On the density of states near the Fermi level and maximum shift of a host atom of copper vacancies

Calculations with the unnamed plane-wave code at the r2SCAN level furnish the density of states near the Fermi level and maximum shift of a host atom of the 16 copper vacancies collected in the following table.

| crystal | crystal structure | defect | DOS within 0.4 eV of the Fermi level (states/eV per atom) | max. shift of a host atom (Å) |
|---|---|---|---|---|
| La4Cu3Bi8 | P-4m2 | Cu vacancy (site 1 of 3), cell of 29 atoms | 0.4 | 0.08 |
| In3Cu8Ag | R3m | Cu vacancy (site 2 of 4), cell of 35 atoms | 0.4 | 0.05 |
| LuCu5 | F-43m | Cu vacancy (16-fold site), cell of 23 atoms | 0.4 | 0.03 |
| Al4CuIr | R-3m | Cu vacancy, cell of 23 atoms | 0.3 | 0.05 |
| In4CuAg | I422 | Cu vacancy, cell of 23 atoms | 0.4 | 0.11 |
| CaCuO2 | P4/mmm | Cu vacancy, cell of 31 atoms | 0.2 | 0.12 |
| Al2CuIr | Cmme | Cu vacancy, cell of 31 atoms | 0.1 | 0.08 |
| Cu3AsS4 | P-43m | Cu vacancy, cell of 31 atoms | 0.4 | 0.11 |
| In3Cu8Sn | R3m | Cu vacancy (site 4 of 4), cell of 35 atoms | 0.2 | 0.07 |
| ScInCu | P6_3/mmc | Cu vacancy, cell of 35 atoms | 0.7 | 0.20 |
| NaCu2 | cubic Laves | Cu vacancy, cell of 47 atoms | 0.3 | 0.12 |
| Cu3SbTe4 | I-42m | Cu vacancy (site 1 of 2), cell of 39 atoms | 0.4 | 0.05 |
| ThCu2Si2 | I4/mmm | Cu vacancy, cell of 24 atoms | 0.3 | 0.06 |
| Cu | fcc | Cu vacancy, cell of 26 atoms | 0.3 | 0.02 |
| Y2InCu | P4/mmm | Cu vacancy, cell of 31 atoms | 0.7 | 0.06 |
| TiCu | P4/mmm | Cu vacancy, cell of 31 atoms | 1.2 | 0.13 |

At 0.20 Å, the maximum shift of a host atom of the Cu vacancy in ScInCu is the largest in the table, whereas that of the Cu vacancy in Cu, at 0.02 Å, is the smallest. One looks in vain here for a systematic link between the density of states near the Fermi level and the maximum shift of a host atom.